# Computed formation energy and volume per atom for a set of crystals of space group Pm that contain oxygen

For each of 10 crystals of space group Pm that contain oxygen, the workflow calculated the formation energy and volume per atom with MACE-MPA-0, using MACE 0.3.16. The results are collected in the following table.

| crystal | formation energy (eV/atom) | volume per atom (Å³) |
|---|---|---|
| Be3CdO4 | -2.249 | 9.857 |
| HfTiSiGeO8 | -2.788 | 10.224 |
| MgZn3Cd2O6 | -1.502 | 11.608 |
| ZnGa2In2CuO8 | -1.630 | 12.149 |
| MgZn3O4 | -1.873 | 12.337 |
| LaYH2O4 | -2.770 | 12.499 |
| Zr3Si4SnS2O14 | -2.638 | 12.935 |
| Mg2ZnCdO4 | -2.042 | 13.320 |
| ZrTi2Pb3O9 | -2.504 | 14.800 |
| MgSnO2 | -1.938 | 16.800 |

Looking at the formation energy column, MgZn3Cd2O6 stands at the top with -1.502 eV/atom, whereas HfTiSiGeO8, at -2.788 eV/atom, has the lowest formation energy of the table. No clear connection between the formation energy and the volume per atom can be seen in these results.

These calculations leave open whether all the crystals can be made, since some of them have so far existed only on paper.